# Change in volume per atom and distance to the site's neighbours of point defects in crystals that contain silicon

The table below lists the change in volume per atom and distance to the site's neighbours of 19 point defects in crystals that contain silicon. All values were calculated with MACE-MPA-0+D3(BJ) in MACE.

| crystal | crystal structure | defect | change in volume (%) | mean distance to neighbours (Å) |
|---|---|---|---|---|
| MgSiO3 | Cmcm | In-doped, cell of 60 atoms | 3.430 | 2.093 |
| ZrSiGe2O8 | C2/m | Bi-doped, cell of 48 atoms | 1.131 | 2.149 |
| SrSi2 | P4_132 | Ge-doped, cell of 24 atoms | 0.845 | 2.443 |
| ThSiO4 | I4_1/amd | La-doped, cell of 48 atoms | 0.643 | 2.481 |
| IrSi | P2_13 | Ni-doped, cell of 32 atoms | -0.709 | 2.655 |
| SiO2 | P6_322 | Ge-doped, cell of 36 atoms | 0.910 | 1.740 |
| Mg2SiSnO6 | R3 | Ga-doped, cell of 40 atoms | 2.234 | 2.007 |
| ZnSiO3 | R3m | 16.7% N | -0.224 | 1.804 |
| CdCuAgSiTe4 | I-4 | Au-doped, cell of 40 atoms | -0.851 | 2.748 |
| Zr2TiSiO8 | I-4m2 | La-doped, cell of 36 atoms | 4.146 | 2.414 |
| SiGeO4 | P2_1 | N-doped, cell of 24 atoms | 0.474 | 1.710 |
| Si2CO6 | C2 | 12.5% Sb | 5.543 | 2.050 |
| Si2GeO6 | C2 | 12.5% Ga | 2.665 | 1.831 |
| MgZnSi2N4 | Pc | O-doped, cell of 32 atoms | 0.496 | 1.791 |
| Si3Ge3N8 | Cc | Sb-doped, cell of 28 atoms | 2.517 | 1.978 |
| SiC | P6_3mc | 4.17% Ga | 0.796 | 1.989 |
| Zn2SiO4 | I-42d | In-doped, cell of 28 atoms | 4.771 | 2.049 |
| Bi2SiO5 | Cmc2_1 | Ti-doped, cell of 32 atoms | -0.957 | 2.115 |
| ZnAl2SiO6 | P-3m1 | Nb-doped, cell of 40 atoms | 3.340 | 2.099 |

The distance to the site's neighbours and the change in volume per atom show no clear connection in these results. It is instructive to compare Ge-doped SrSi2 with La-doped Zr2TiSiO8. Their distance to the site's neighbours is almost the same (2.443 Å and 2.414 Å), yet the change in volume per atom is 0.845 % for Ge-doped SrSi2 and 4.146 % for La-doped Zr2TiSiO8. Among these crystals, the change in volume per atom is largest for Si2CO6 with 12.5% Sb, where it reaches 5.543 %. It is smallest for Ti-doped Bi2SiO5, at -0.957 %.